This table gives the formation energy, lattice parameter a and band gap of 13 crystals of space group P3m1 that contain selenium, as obtained from PBEsol calculations carried out in ABINIT. Do not count the mean atomic mass among the results. You can work it out from the formula.

```
crystal	formation energy (eV/atom)	a (Å)	mean atomic mass (u)	band gap (eV)
Hg2TeSe	-0.1468	4.4773	151.94	0.0
Hg2SeS	-0.1832	4.2503	128.05	0.0
CdHgTeSe	-0.2839	4.4657	129.89	0.0
CdSnTeSe	-0.3098	4.8798	109.42	0.0
ZnCdTeSe	-0.4211	4.2633	96.09	0.0
Zn3Hg3SeS5	-0.4469	3.9684	86.43	0.0
Zn3HgSe2S2	-0.5756	3.9707	77.35	0.7
Mg2Cu2SeS3	-0.7142	3.8453	43.86	0.0
Zn3CdSeS3	-0.7155	3.9082	60.46	1.3
MgCdSe2	-0.8918	4.2635	73.66	1.3
Mg2ZnCdSe4	-0.8970	4.1706	67.79	1.2
MgBeSe2	-0.9085	3.8771	47.81	2.6
MgZn3SeS3	-0.9170	3.8838	49.45	1.6
```

- The mean atomic mass and the lattice parameter a tend to rise together in this table. A crystal with a higher mean atomic mass will most often have a larger lattice parameter a. A few may break the pattern.
- Here is a case that breaks the rule. Hg2SeS has a mean atomic mass of 128.05 u, MgCdSe2 one of 73.66 u. So the mean atomic mass is higher for Hg2SeS. Its lattice parameter a is 4.2503 Å, though, and that is smaller than 4.2635 Å for MgCdSe2.
- Which crystal has the largest lattice parameter a? It is CdSnTeSe, at 4.8798 Å. The smallest belongs to Mg2Cu2SeS3, at 3.8453 Å.

A known pattern: band gaps from PBEsol are mostly smaller than measured.